Results for crystals that contain strontium: effective electron mass and band gap

The table below lists the effective electron mass and band gap of 7 crystals that contain strontium, which I calculated with RPBE in SIESTA. All structures had been relaxed with PBEsol first, and the calculations here were done on those.

```
crystal             electron mass (mₑ)  band gap (eV)
SrHfO3 (Pnma)                      0.6           4.31
SrHfO3 (P6_3/mmc)                  0.6           3.79
SrZrO3 (Pnma)                      0.7           3.77
SrZrO3 (P6_3/mmc)                  0.7           3.39
SrTiO3 (Imma)                      0.6           1.97
SrCaSn2O6 (P4/mmm)                 0.2           1.45
SrLa3As3S (P-6m2)                  0.9           0.67
```

In terms of band gap, SrHfO3 (Pnma) was at the top with 4.31 eV and SrLa3As3S at the bottom with 0.67 eV. In this table the effective electron mass and the band gap showed no clear relation.